Calculations with PBEsol in VASP gave volume per atom and density for 10 crystals that contain tungsten, as tabulated below. The mean atomic mass needs no calculation. It is fixed by the formula.

```
crystal          volume per atom (Å³)  mean atomic mass (u)  density (g/cm³)
AgW3 (Fm-3m)                   15.938                   165           17.174
Cu2Ir2W3Mo (Pm)                14.199                   145           16.943
RuW (WC type)                  14.555                   142           16.253
Ti2W3 (C2/m)                   15.629                   129           13.754
HfWN2 (P3m1)                   12.918                    98           12.544
VWCN (P3m1)                     9.461                    65           11.444
Nb6WC2O5 (P3m1)                11.746                    60            8.536
V7WN8 (P-3m1)                   8.636                    41            7.841
K2WSnO6 (Fm-3m)                12.701                    48            6.233
NbAl6W (Cmmm)                  15.226                    55            5.980
```

Density is highest for AgW3 (17.174 g/cm³) and lowest for NbAl6W (5.980 g/cm³). Crystals with a higher density mostly have a higher mean atomic mass as well. Compare V7WN8 and NbAl6W: V7WN8 has the higher density (7.841 g/cm³, 5.980 g/cm³), yet its mean atomic mass of 41 u is lower than that of NbAl6W, 55 u. Density is mean atomic mass over volume per atom. For NbAl6W the mean atomic mass is higher than for V7WN8, but the volume per atom is larger as well, 15.226 Å³ against 8.636 Å³. That makes NbAl6W the less dense of the two.